**Calculated basal-plane phonon-limited resistivity at 300 K, electron mean free path at 300 K and mean nearest-neighbour distance for crystals of space group P6_3/mmc**

Below you will find 8 crystals of space group P6_3/mmc. Their basal-plane phonon-limited resistivity at 300 K, electron mean free path at 300 K and mean nearest-neighbour distance were calculated with r2SCAN, and the unnamed code was the program used. Strictly speaking, the mean atomic mass is not a result of these calculations but a value that follows from the formula.

```
crystal  basal-plane phonon-limited resistivity at 300 K (μΩ cm)  electron mean free path at 300 K (nm)  mean atomic mass (u)  mean nearest-neighbour distance (Å)
Cd                                                          10.7                                   10.6                112.41                               3.0021
Ag3Pd                                                        2.1                                   53.4                107.51                               2.8446
Cu3Au                                                        4.3                                   25.0                 96.90                               2.5756
InCu3                                                        6.1                                   15.3                 76.36                               2.5960
Ti2In                                                      133.6                                    1.7                 70.18                               2.7696
Ni3Ge                                                       22.6                                    9.9                 62.18                               2.4842
Ti2Ga                                                       97.1                                    2.0                 55.15                               2.6420
Ti2Al                                                       68.8                                    2.5                 40.91                               2.6691
```

Among these crystals, Ti2In has the highest basal-plane phonon-limited resistivity at 300 K (133.6 μΩ cm). The lowest value, 2.1 μΩ cm, is found for Ag3Pd. Sorting the table by electron mean free path at 300 K gives the crystals in exactly the reverse of the order you get by sorting by basal-plane phonon-limited resistivity at 300 K. Here is a series in which only one element moves down its group: Ti2Al 68.8 μΩ cm, Ti2Ga 97.1 μΩ cm, Ti2In 133.6 μΩ cm. The basal-plane phonon-limited resistivity at 300 K grows with each step. Of the crystals listed, 3 contain titanium. Their mean basal-plane phonon-limited resistivity at 300 K is 99.8 μΩ cm, while the others have a mean of 9.2 μΩ cm.